Listed below are 10 films with (11-20) faces and their density of states near the Fermi level, work function and surface energy, each computed in VASP with PBE.

```
crystal           crystal structure   film  DOS within 0.2 eV of the Fermi level (states/eV per atom)  work function (eV)  surface energy (J/m²)
ZnCd(11-20)                 WC type  5.8 Å                                                       0.45               3.748                   0.37
Mg2Sn2As3(11-20)                R3m  6.1 Å                                                       0.26               4.259                   0.46
Cd5Se2S3(11-20)                R-3m  5.9 Å                                                       0.37               4.995                   0.61
SrAu2(11-20)                 P6/mmm  9.6 Å                                                       0.32               3.519                   0.70
Y2C(11-20)                     R-3m  7.2 Å                                                       0.89               2.774                   1.23
AuPd(11-20)                    R-3m  4.3 Å                                                       1.12               5.024                   1.30
CoPdO2(11-20)                  R-3m  8.6 Å                                                       0.54               4.692                   1.41
Nb2CN(11-20)                   P3m1  8.3 Å                                                       0.53               3.844                   1.43
PtRh(11-20)                    R-3m  8.3 Å                                                       1.90               5.061                   2.07
Zr2CS(11-20)               P6_3/mmc  6.8 Å                                                       0.56               3.346                   2.18
```

The surface energies range from 0.37 J/m² for ZnCd(11-20) to 2.18 J/m² for Zr2CS(11-20). In general, the density of states near the Fermi level is higher where the surface energy is higher. Compare Nb2CN(11-20) and Y2C(11-20): the surface energy is higher for Nb2CN(11-20) (1.43 J/m² against 1.23 J/m²), whereas the density of states near the Fermi level of Nb2CN(11-20) is lower (0.53 states/eV per atom against 0.89 states/eV per atom). This does not follow the tendency.